**Calculated ionisation energy, electron affinity and minimum direct gap of films with (100) faces**

For this entry we calculated the ionisation energy, electron affinity and minimum direct gap of 18 films with (100) faces, using HSE03 as implemented in VASP 6.6.1. Keep in mind that the geometries were taken from a PBEsol relaxation done beforehand.

```
crystal           crystal structure             film  ionisation energy (eV)  electron affinity (eV)  minimum direct gap (eV)
La2Si3N4O3(100)             P-42_1m            7.8 Å                   4.392                   1.878                      2.5
LaCuSeO(100)                 P4/nmm            4.0 Å                   4.472                   2.571                      1.9
KC(100)                        Immm            7.0 Å                   4.560                   1.006                      3.8
PbTe(100)                 NiAs type            8.9 Å                   4.654                   3.813                      1.3
SiGe3(100)                    P-4m2  5.9 Å, H-capped                   4.952                   2.975                      2.0
AlGaInBiSb4(100)                I-4            6.4 Å                   5.037                   4.054                      1.0
Al2GaSb2As(100)                Imm2            8.5 Å                   5.253                   3.949                      1.5
Ga3As2P(100)                   Imm2            5.9 Å                   5.416                   4.752                      1.2
Bi2SO2(100)                  I4/mmm            3.8 Å                   5.425                   3.096                      2.4
MgGeN2(100)                  Pna2_1           11.0 Å                   5.472                   3.155                      2.4
Al6SbAs2P3(100)                  C2            6.0 Å                   5.532                   5.064                      0.5
GaInSe2(100)                 Pmn2_1            6.0 Å                   5.821                   4.848                      1.1
Zn3CdHgSe5(100)                Imm2            4.1 Å                   5.862                   3.452                      2.4
ZrTiO4(100)                   I-4m2            5.8 Å                   7.500                   3.592                      4.1
HfTiO4(100)                   I-4m2            5.8 Å                   7.505                   3.668                      4.1
TiSnO4(100)                   I-4m2            7.7 Å                   8.032                   4.033                      4.4
TiSiO4(100)                    Cmmm           15.6 Å                   8.461                   6.265                      2.2
GeO2(100)                    rutile            4.4 Å                   9.723                   5.648                      4.2
```

Of all the entries, GeO2(100) has the highest ionisation energy, at 9.723 eV, and La2Si3N4O3(100) has the lowest, at 4.392 eV. Crystals with a higher ionisation energy tend to have a larger electron affinity as well, though this is a tendency and not a strict rule.

An exception to watch for is Zn3CdHgSe5(100). Its ionisation energy of 5.862 eV is above the 5.037 eV of AlGaInBiSb4(100), and still its electron affinity (3.452 eV) is smaller than that of AlGaInBiSb4(100) (4.054 eV). We see the same kind of break with ZrTiO4(100) and Ga3As2P(100) too. For ionisation energy, ZrTiO4(100) has 7.500 eV and Ga3As2P(100) has 5.416 eV, so the ionisation energy of ZrTiO4(100) is higher. For electron affinity, however, ZrTiO4(100) has 3.592 eV and Ga3As2P(100) has 4.752 eV, which means the electron affinity of ZrTiO4(100) is smaller.